**Band gaps for a set of crystals that contain tellurium**

We calculated the band gaps of 11 crystals that contain tellurium with PBE0@PBE in GPAW 26.7.0, and the table summarizes the results. All structures used here were first relaxed with PBEsol. Keep in mind that the mean atomic mass is taken from the formula and is not an outcome of the calculations.

| crystal | mean atomic mass (u) | band gap (eV) |
|---|---|---|
| Li2Zn3Te4 (P-43m) | 80.0 | 2.994 |
| CdTe (zinc blende) | 120.0 | 2.181 |
| Na3CaYTe4 (P-43m) | 78.7 | 3.853 |
| K2Te (antifluorite) | 68.6 | 3.662 |
| Pb6Te3Se2S (C2/m) | 151.3 | 1.363 |
| Mg3Cd3Te5Se (Cm) | 93.9 | 2.669 |
| Pb5TeS4 (I4/m) | 129.2 | 1.141 |
| Mg5TeS4 (I4/m) | 37.7 | 3.683 |
| MgCdTeS (Pmm2) | 74.1 | 2.631 |
| Li8TeO3 (Pm-3m) | 19.3 | 3.519 |
| K2TeI3Cl3 (R3m) | 77.0 | 3.076 |

- Looking at the band gap column, the largest value is 3.853 eV for Na3CaYTe4 and the smallest is 1.141 eV for Pb5TeS4.
- The band gap and the mean atomic mass tend to move in opposite directions here: a larger band gap usually comes with a lower mean atomic mass.
- The trend does not hold for Na3CaYTe4 and Li8TeO3. The band gap is 3.853 eV for Na3CaYTe4 and 3.519 eV for Li8TeO3, while the mean atomic mass is 78.7 u and 19.3 u respectively, so the mean atomic mass of Na3CaYTe4 is higher.
- Another exception is found for Li2Zn3Te4 and MgCdTeS. With 2.994 eV, Li2Zn3Te4 has a larger band gap than MgCdTeS with 2.631 eV, while the mean atomic mass of Li2Zn3Te4 (80.0 u) is higher than that of MgCdTeS (74.1 u).
- Of the crystals in the table, 4 contain sulfur. Their mean band gap is 2.204 eV, while the others average 3.136 eV.